The table lists the volume per atom, formation energy and density of 8 crystals of space group Pm. The values were calculated with optB88-vdW in CP2K 2026.2. The mean atomic mass depends only on the formula. The calculations do not affect it.

| crystal | mean atomic mass (u) | volume per atom (Å³) | formation energy (eV/atom) | density (g/cm³) |
|---|---|---|---|---|
| Zr3WTe7Se | 119.14 | 30.265 | −0.7402 | 6.537 |
| HfSn3Se3S5 | 77.65 | 24.704 | −0.7154 | 5.220 |
| Ta2W2TeSe7 | 117.50 | 22.936 | −0.6190 | 8.507 |
| TiPtSiGe | 85.92 | 16.503 | −0.4751 | 8.645 |
| TaPtTe2Se2 | 131.53 | 25.842 | −0.3971 | 8.452 |
| Ta3WTe7Se | 141.57 | 27.189 | −0.3177 | 8.646 |
| W2Mo2Si5Ge3 | 76.49 | 14.618 | −0.0338 | 8.689 |
| V2W2Si5Ge3 | 68.99 | 14.279 | −0.0261 | 8.023 |

Of the crystals in the table, Zr3WTe7Se has the largest volume per atom, at 30.265 Å³. V2W2Si5Ge3 has the smallest, at 14.279 Å³. Most crystals with a larger volume per atom also show a higher mean atomic mass. Zr3WTe7Se and TaPtTe2Se2 are an exception. Zr3WTe7Se has the larger volume per atom (30.265 Å³ against 25.842 Å³). Yet its mean atomic mass is lower, at 119.14 u against 131.53 u. The 5 crystals that contain selenium have a mean volume per atom of 26.187 Å³. The others have a mean of 15.133 Å³.